We have now calculated the band gap and electron affinity for 9 films that contain rubidium, using PBE in Quantum ESPRESSO, and the results are collected in the table.

| crystal | crystal structure | film | band gap (eV) | electron affinity (eV) |
|---|---|---|---|---|
| CsRbH2(11-20) | R-3m | 8.8 Å | 2.17 | 0.911 |
| Rb5H4Cl(001) | I4/mmm | 9.3 Å | 2.63 | 0.913 |
| RbNaHI(110) | P4mm | 12.3 Å | 3.14 | 1.550 |
| CsRbO(11-20) | – | 8 Å, Rb at the surface | 0.37 | 1.457 |
| Rb2O(10-11) | R-3m | 18.2 Å | 0.27 | 1.484 |
| RbAu(110) | CsCl type | 11.9 Å | 0.91 | 2.656 |
| CsRbI2(110) | – | 11 Å, Rb at the surface | 3.33 | 1.954 |
| Rb2S(111) | antifluorite | 13.6 Å | 1.76 | 1.128 |
| RbH(001) | rock salt | 6.0 Å | 2.83 | 0.678 |

At the top end of the electron affinity column is RbAu(110) (2.656 eV), and at the bottom end is RbH(001) (0.678 eV). As far as this table goes, the band gap and the electron affinity look unrelated.